## Crystals that contain oxygen: density, band gap and mean nearest-neighbour distance

This table collects calculated density, band gap and mean nearest-neighbour distance for 13 crystals that contain oxygen. The calculations were carried out in CP2K with revPBE+D3(BJ).

```
crystal,structure,density (g/cm³),band gap (eV),mean nearest-neighbour distance (Å)
Hg2GeSnO5,P3m1,8.6,0.00,2.1802
MgCdO2,P4/mmm,5.9,0.39,2.2765
GeSnO4,I-4m2,5.7,0.90,1.9429
MgZn4O5,R3m,5.0,1.03,1.9885
Ge3SnO8,C222,5.5,1.37,1.9253
Zn2As2O7,C2/m,4.9,1.84,1.7728
AlGaIn2O6,R3,6.5,2.04,1.9673
ZnGa2O4,spinel,6.0,2.47,1.9966
Ca5ZnO6,P2/m,3.8,3.37,2.3311
CaO,rock salt,3.4,3.76,2.4012
AlGaO3,R3c,5.2,3.83,1.8852
RbAlGeO4,P6_3,3.6,3.93,1.9380
ZnAl2O4,spinel,4.6,4.16,1.9189
```

Hg2GeSnO5 comes out with the highest density in the table, 8.6 g/cm³, whilst CaO has the lowest density, 3.4 g/cm³. The data suggest that the band gap tends to decrease as the density increases, even if not every crystal follows this. ZnGa2O4 and MgZn4O5 are a case where the tendency fails, since ZnGa2O4 has the higher density (6.0 g/cm³ compared with 5.0 g/cm³) but a band gap that is larger (2.47 eV compared with 1.03 eV). MgCdO2 (density 5.9 g/cm³) and ZnGa2O4 (density 6.0 g/cm³) are nearly identical in density but not in band gap, which is 0.39 eV and 2.47 eV respectively. For the 3 crystals that contain tin, the average density comes to 6.6 g/cm³, against 4.9 g/cm³ for the remaining crystals.

Band gaps calculated with revPBE+D3(BJ) are usually smaller than measured ones.